### Poisson's ratio and volume per atom across crystals of space group P-6

This screening covered 15 crystals of space group P-6. Their Poisson's ratio and volume per atom were computed with PET-OMat-S in UPET and are collected in the table.

```
crystal	Poisson's ratio	volume per atom (Å³)
CaMgGeSe3	0.33	26.28
Ca3Ag3AsP2	0.25	20.75
NbVC2	0.32	11.12
HfMoN2	0.29	11.63
Hf3Zn2Ga3Co	0.36	16.63
Co6SiGe2	0.30	11.50
Ge3Sn3N8	0.27	14.66
Ca3Ag3As2P	0.24	21.31
Sr6AlGaN6	0.25	19.58
Mg5Co9As7	0.35	14.14
Ta3V2CrC6	0.33	10.89
Hf3Ge3N8	0.39	14.92
TaNbP2	0.41	18.21
Ta2VN3	0.27	10.84
Zr3Si3N8	0.37	13.82
```

Knowing the volume per atom of a crystal in this set tells us little about its Poisson's ratio. If we split the table into crystals that contain calcium and those that do not, the 3 in the first group have a mean Poisson's ratio of 0.27 and the rest a mean of 0.33.

It should be kept in mind that such calculations cannot tell us whether every one of these crystals can actually be made. Some are known only on paper.